The outward shift of the neighbours and maximum shift of a host atom of point defects in crystals that contain oxygen

The following table summarises calculated outward shift of the neighbours and maximum shift of a host atom for 14 point defects in crystals that contain oxygen, obtained with PBE in VASP 6.6.1.

| crystal | crystal structure | defect | mean outward shift of neighbours (Å) | max. shift of a host atom (Å) |
|---|---|---|---|---|
| ZrHf3O8 | Amm2 | O vacancy (site 5 of 6), cell of 23 atoms | −0.07 | 0.09 |
| CaIrO3 | Cmcm | Ir vacancy, cell of 29 atoms | 0.20 | 0.54 |
| MgSiO3 | C2/m | Si vacancy, cell of 29 atoms | 0.24 | 0.61 |
| Mg3ZnO4 | R-3m | O vacancy (next to 6 Mg), cell of 31 atoms | 0.01 | 0.02 |
| SrTiO3 | P4mm | Sr vacancy, cell of 39 atoms | 0.08 | 0.10 |
| Ti3NbO8 | P2/m | O vacancy (site 1 of 4), cell of 23 atoms | 0.28 | 0.44 |
| MgZnO2 | Cm | Mg vacancy, −2% biaxial strain in the (10-10) plane, cell of 31 atoms | 0.22 | 0.26 |
| TiVO3 | R-3 | V vacancy, cell of 39 atoms | 0.14 | 0.16 |
| HfO2 | Pbca | Hf vacancy, cell of 23 atoms | 0.26 | 0.52 |
| MnCdO2 | C2/m | Mn vacancy, cell of 31 atoms | 0.23 | 0.31 |
| CaPt3O4 | Pm-3n | Ca vacancy, cell of 31 atoms | 0.11 | 0.11 |
| K2TaNbO6 | P4/mmm | K vacancy, cell of 29 atoms | 0.02 | 0.10 |
| La2TiZnO6 | R-3 | Zn-on-La antisite, cell of 30 atoms | −0.32 | 0.32 |
| ZnWO4 | P2/c | W-on-Zn antisite, cell of 24 atoms | −0.08 | 0.10 |

Of the crystals listed, the O vacancy in Ti3NbO8 has the largest outward shift of the neighbours (0.28 Å), while the smallest outward shift of the neighbours belongs to the Zn-on-La antisite in La2TiZnO6 (−0.32 Å). The maximum shift of a host atom and the outward shift of the neighbours broadly rise together. Where the maximum shift of a host atom is larger, the outward shift of the neighbours is usually larger too.

The trend does not hold for every pair. For the Zn-on-La antisite in La2TiZnO6 the maximum shift of a host atom is 0.32 Å, larger than the 0.10 Å of the Sr vacancy in SrTiO3, but the outward shift of the neighbours of the Zn-on-La antisite in La2TiZnO6 is −0.32 Å, which is smaller than the 0.08 Å found for the Sr vacancy in SrTiO3. The 4 crystals that contain zinc have a mean outward shift of the neighbours of −0.04 Å, while the mean for the remaining crystals is 0.15 Å.